Mean nearest-neighbour distance, transverse speed of sound, Young's modulus and effective electron mass for a set of crystals that contain barium

Below are the mean nearest-neighbour distance, transverse speed of sound, Young's modulus and effective electron mass for 10 crystals that contain barium, calculated with PBEsol as implemented in GPAW.

```json
[
  {"crystal": "Ba2BiAsO6 (Fm-3m)", "mean nearest-neighbour distance (Å)": 2.13, "transverse speed of sound (km/s)": 3.027, "Young's modulus (GPa)": 177.63, "electron mass (mₑ)": 0.30},
  {"crystal": "BaSrHfTiO6 (I-4)", "mean nearest-neighbour distance (Å)": 2.13, "transverse speed of sound (km/s)": 3.780, "Young's modulus (GPa)": 248.68, "electron mass (mₑ)": 0.67},
  {"crystal": "Ba2TiPbO6 (P4mm)", "mean nearest-neighbour distance (Å)": 2.14, "transverse speed of sound (km/s)": 3.228, "Young's modulus (GPa)": 189.55, "electron mass (mₑ)": 0.44},
  {"crystal": "BaHf2PbO6 (Pmm2)", "mean nearest-neighbour distance (Å)": 2.19, "transverse speed of sound (km/s)": 2.993, "Young's modulus (GPa)": 210.98, "electron mass (mₑ)": 0.95},
  {"crystal": "BaSrHf2O6 (P4/mmm)", "mean nearest-neighbour distance (Å)": 2.23, "transverse speed of sound (km/s)": 3.626, "Young's modulus (GPa)": 260.27, "electron mass (mₑ)": 0.46},
  {"crystal": "BaZr2PbO6 (P4/mmm)", "mean nearest-neighbour distance (Å)": 2.25, "transverse speed of sound (km/s)": 3.487, "Young's modulus (GPa)": 222.07, "electron mass (mₑ)": 0.89},
  {"crystal": "BaTiSO2 (P4/mmm)", "mean nearest-neighbour distance (Å)": 2.28, "transverse speed of sound (km/s)": 3.767, "Young's modulus (GPa)": 185.34, "electron mass (mₑ)": 0.34},
  {"crystal": "Ba2HF3 (R3m)", "mean nearest-neighbour distance (Å)": 2.67, "transverse speed of sound (km/s)": 2.288, "Young's modulus (GPa)": 63.77, "electron mass (mₑ)": 1.59},
  {"crystal": "Ba3Ge2 (P4_32_12)", "mean nearest-neighbour distance (Å)": 3.06, "transverse speed of sound (km/s)": 1.732, "Young's modulus (GPa)": 42.71, "electron mass (mₑ)": 0.66},
  {"crystal": "BaLiBi (P6_3/mmc)", "mean nearest-neighbour distance (Å)": 3.14, "transverse speed of sound (km/s)": 1.955, "Young's modulus (GPa)": 54.98, "electron mass (mₑ)": 0.30}
]
```

Of all the entries, BaSrHfTiO6 shows the highest transverse speed of sound (3.780 km/s) and Ba3Ge2 the lowest (1.732 km/s). Crystals with a higher Young's modulus tend to have a higher transverse speed of sound as well, though the trend is not strict. The trend breaks for BaHf2PbO6 relative to BaTiSO2, where a higher Young's modulus (210.98 GPa rather than 185.34 GPa) comes with a transverse speed of sound that is lower, namely 2.993 km/s rather than 3.767 km/s. The 7 crystals that contain oxygen have a mean transverse speed of sound of 3.415 km/s, against 1.992 km/s for the rest.